### Computed density of states near the Fermi level, density and volume per atom across crystals that contain lanthanum

For each of 16 crystals that contain lanthanum, the table gives the density of states near the Fermi level, density and volume per atom as calculated with optB88-vdW in SIESTA.

```
crystal,structure,DOS within 0.2 eV of the Fermi level (states/eV per atom),density (g/cm³),volume per atom (Å³)
La2AuPt,Amm2,0.825,10.49,26.51
LaIrGe3,I4mm,0.328,8.81,20.70
LaScIr4,F-43m,0.606,14.46,18.24
LaRuGe3,I4mm,0.414,7.37,20.64
LaCd,CsCl type,1.261,7.03,29.66
LaMg,CsCl type,0.989,4.42,30.69
La2In3Pt3,Amm2,0.484,10.62,23.59
LaFeGe3,I4mm,0.542,7.06,19.40
LaIr3Pb2,P6/mmm,0.560,14.19,22.04
LiLaZn4Ge4,P4mm,0.196,5.81,19.96
LaS,rock salt,0.588,5.51,25.76
LaIr3Si2,P6/mmm,0.319,12.38,17.25
La2Zn3Pt3,Amm2,0.508,10.86,20.25
LaIn,CsCl type,0.623,6.79,31.02
La2TlCdAg4,P4/mmm,0.716,8.99,23.69
LaZn5,P6/mmm,0.413,7.28,17.71
```

- Values of density of states near the Fermi level range from 0.196 states/eV per atom for LiLaZn4Ge4 to 1.261 states/eV per atom for LaCd.
- The volume per atom and the density of states near the Fermi level broadly move together: crystals with a larger volume per atom generally have a higher density of states near the Fermi level.
- Compare LaIrGe3 with LaScIr4: the volume per atom is 20.70 Å³ against 18.24 Å³, so larger for LaIrGe3, while the density of states near the Fermi level of LaIrGe3 is lower, 0.328 states/eV per atom against 0.606 states/eV per atom.
- The mean density of states near the Fermi level is 0.370 states/eV per atom over the 4 crystals that contain germanium and 0.658 states/eV per atom over the remainder.